**Computed work function and density of states near the Fermi level across films with (100) faces that contain germanium**

For each of 7 films with (100) faces that contain germanium, the table gives the work function and density of states near the Fermi level as calculated with optB86b-vdW in VASP. Each structure had first been relaxed with r2SCAN.

| crystal | crystal structure | film | work function (eV) | DOS within 0.2 eV of the Fermi level (states/eV per atom) |
|---|---|---|---|---|
| NaAlGe(100) | P4/nmm | 12.4 Å | 3.410 | 0.095 |
| NbWGe4(100) | C2/m | 12.5 Å | 4.354 | 0.586 |
| PdPtSiGe(100) | Pmn2_1 | 7.2 Å | 4.832 | 0.398 |
| CoPtSiGe(100) | Pmn2_1 | 5.2 Å | 4.923 | 0.624 |
| NiPdGe2(100) | Pmn2_1 | 3.5 Å | 4.934 | 0.648 |
| WSiGe(100) | I4mm | 9.8 Å | 4.980 | 0.562 |
| PtIrSiGe(100) | Pmn2_1 | 10.8 Å | 5.005 | 0.371 |

The highest density of states near the Fermi level belongs to NiPdGe2(100) and the lowest density of states near the Fermi level to NaAlGe(100). Sorting by work function does not bring the density of states near the Fermi level into any clear order.